The table lists the maximum zone-centre phonon frequency without LO shift and density of 14 crystals of two elements, calculated with r2SCAN in the unnamed plane-wave code.

| crystal | structure | max. phonon at Γ, no LO shift (cm⁻¹) | density (g/cm³) |
|---|---|---|---|
| Na3Sb | P6_3/mmc | 203 | 2.718 |
| CdS | R3m | 296 | 4.724 |
| ZrO | rock salt | 396 | 7.435 |
| GaSb | wurtzite | 224 | 5.519 |
| InHg | WC type | 105 | 10.105 |
| BaBr2 | Pnma | 132 | 4.759 |
| AlW2 | Fmmm | 362 | 14.098 |
| SiC | wurtzite | 847 | 3.221 |
| HfTi3 | P4/mmm | 218 | 7.183 |
| W2C | Pbcn | 736 | 16.893 |
| MgZn2 | cubic Laves | 277 | 5.348 |
| Li2Mg | cubic Laves | 501 | 1.056 |
| Zr3In | I4/mmm | 202 | 7.157 |
| ZnN | zinc blende | 423 | 5.697 |

At 16.893 g/cm³, the density of W2C is the highest in the table. At 1.056 g/cm³, that of Li2Mg is the lowest. No clear link between density and maximum zone-centre phonon frequency without LO shift appears in these data.